### Volume per atom, Fermi velocity and Young's modulus of crystals of two elements

This page collects calculated volume per atom, Fermi velocity and Young's modulus for 7 crystals of two elements. The calculations used PW91 in GPAW 26.7.0. Note on the mass column: these values come from the formulas, not from the calculations.

| crystal | structure | volume per atom (Å³) | mean Fermi velocity (×10⁵ m/s) | Young's modulus (GPa) | mean atomic mass (u) |
|---|---|---|---|---|---|
| YPt3 | Cu3Au type | 17.5 | 4.009 | 186.5 | 168.54 |
| NiMo3 | Cu3Au type | 14.5 | 5.036 | 212.8 | 86.64 |
| NiSi2 | fluorite | 13.5 | 6.905 | 125.5 | 38.29 |
| YSe | rock salt | 23.9 | 8.123 | 86.3 | 83.94 |
| Li3Pb | Fm-3m | 18.8 | 8.175 | 41.2 | 57.00 |
| Li3In | Fm-3m | 18.4 | 8.356 | 36.8 | 33.91 |
| LiAl3 | Cu3Au type | 16.4 | 11.577 | 97.8 | 21.97 |

In this table, the Fermi velocity tends to drop as the Young's modulus rises. LiAl3 breaks the pattern when set beside Li3Pb. Its Young's modulus is higher (97.8 GPa against 41.2 GPa). Its Fermi velocity, however, is higher (11.577 ×10⁵ m/s against 8.175 ×10⁵ m/s). Averaged over the 3 crystals that contain lithium, the Young's modulus is 58.6 GPa. For the rest it is 152.8 GPa. Of all entries, NiMo3 has the highest Young's modulus, 212.8 GPa. Li3In has the lowest one, 36.8 GPa.